The table covers 7 crystals that contain cerium. Its columns give the elastic constant C12 and volume per atom, as calculated with SevenNet-l3i5 in SevenNet 0.13.0.

```
crystal             C12 (GPa)  volume per atom (Å³)
Ce2LuYO6 (P3m1)        129.95                 14.45
Ce2TiAlO6 (P4/mmm)     123.72                 11.50
Ce2LuScO6 (P3m1)       121.16                 14.00
BaCeO2F2 (R3m)          99.94                 16.97
LaCeTa2SeS (P4mm)       87.43                 25.17
LaCeTa2Se2 (P4mm)       77.98                 26.10
Ba2CeNbO6 (P4/mmm)      71.94                 16.26
```

- The elastic constant C12 ranges from 71.94 GPa for Ba2CeNbO6 to 129.95 GPa for Ce2LuYO6.
- The elastic constant C12 and the volume per atom tend to move in opposite directions. A higher elastic constant C12 usually goes with a smaller volume per atom.
- LaCeTa2SeS and Ba2CeNbO6 are an exception. LaCeTa2SeS has the higher elastic constant C12 (87.43 GPa against 71.94 GPa). Yet its volume per atom is larger, at 25.17 Å³ against 16.26 Å³.

These calculations do not tell whether each crystal can be made. Some are known only on paper.